### Crystals of space group C2/c, formation energy and maximum atomic spin moment

Table of formation energy and maximum atomic spin moment, calculated with PBE+U in VASP 6.6.1, covering 16 crystals of space group C2/c.

| crystal | formation energy (eV/atom) | max. spin moment of an atom (μB) |
|---|---|---|
| Ba2NiOF5 | -3.165 | 1.4 |
| CaNiF5 | -2.934 | 2.3 |
| Ba3MnO4F | -2.913 | 3.7 |
| NaMnSi2O6 | -2.789 | 3.9 |
| ScAl2Fe2O7 | -2.786 | 4.0 |
| Sr3V2IrO9 | -2.613 | 1.0 |
| Nb2MnInO8 | -2.606 | 3.9 |
| Ta2Zn2NiO8 | -2.542 | 1.8 |
| FeB2O4 | -2.456 | 3.8 |
| KNi2F6 | -2.349 | 2.3 |
| CoNiF5 | -2.207 | 3.2 |
| MnNiPO5 | -2.196 | 3.9 |
| VFeGe2O6 | -2.042 | 3.7 |
| V2S2O11 | -1.996 | 0.0 |
| TlNiAsO4 | -1.470 | 1.8 |
| Rb3MnAgO4 | -1.443 | 3.8 |

Between the formation energy and the maximum atomic spin moment there is no clear connection in this set.